In the table, 11 films that contain germanium are given with their mean nearest-neighbour distance and surface energy, which were obtained from PET-MAD-S 1.6 calculations in UPET.

```
crystal         crystal structure    film  mean nearest-neighbour distance (Å)  surface energy (J/m²)
Cr3GeN(100)               P-42_1m  10.6 Å                                1.993                    2.4
Hf3Ge2(100)                P4/mbm  10.7 Å                                2.697                    2.3
W3Si5Ge(010)                   Cm   4.6 Å                                2.536                    2.1
TiVSi3Ge(100)                  C2   6.2 Å                                2.477                    1.9
Zr2SiGe(100)               Pmn2_1   7.6 Å                                2.601                    1.8
Ti2GeO6(001)                   C2  17.8 Å                                1.744                    1.8
Si2Ge2SnC(100)               Imm2   5.6 Å                                2.080                    1.2
YPdGe(110)           half-Heusler   9.1 Å                                2.638                    1.2
PdPtSiGe(010)              P2_1/m   3.6 Å                                2.408                    1.0
BeGeAs2(11-20)               P3m1   5.7 Å                                2.265                    0.8
Ge2Sb2Te5(010)                 Cm   9.0 Å                                2.794                    0.2
```

The surface energy of Cr3GeN(100), 2.4 J/m², is the highest value in the table. At the other end, 0.2 J/m² is obtained for Ge2Sb2Te5(010). The mean nearest-neighbour distance cannot be told from the surface energy here, since no clear relation between the two is found.